Calculated minimum direct gap, elastic constant C11 and shear modulus of crystals that contain phosphorus

We calculated the minimum direct gap, elastic constant C11 and shear modulus of 10 crystals that contain phosphorus with r2SCAN+D3(BJ), using VASP, and collected the results in the table. The mean atomic mass column needs no calculation of the crystal. The formula fixes it.

```
crystal      structure  minimum direct gap (eV)  C11 (GPa)  mean atomic mass (u)  shear modulus (GPa)
BP         zinc blende                    3.665        369                  20.9                  179
GaP        zinc blende                    2.454        145                  50.3                   59
AlP               Pa-3                    1.549        166                  29.0                   59
AlP        zinc blende                    4.055        140                  29.0                   52
Al4As3P          P-43m                    1.669        125                  45.5                   47
AlGaIn2P4         P3m1                    1.238        141                  56.3                   42
In2AsP           P-4m2                    0.608        116                  83.9                   32
CdPSe3             R-3                    1.974         87                  76.1                   16
P2O3             Fd-3m                    4.611         14                  22.0                    6
PCl3              P6_3                    4.410         12                  34.3                    3
```

BP has the highest elastic constant C11, 369 GPa, and PCl3 the lowest, 12 GPa. There is a clear tendency in the table. Crystals whose shear modulus is higher usually have an elastic constant C11 that is higher. One pair that goes against it is AlP (zinc blende) (shear modulus 52 GPa, elastic constant C11 140 GPa) and AlGaIn2P4 (shear modulus 42 GPa, elastic constant C11 141 GPa). AlP (zinc blende) has the higher shear modulus, yet its elastic constant C11 is lower.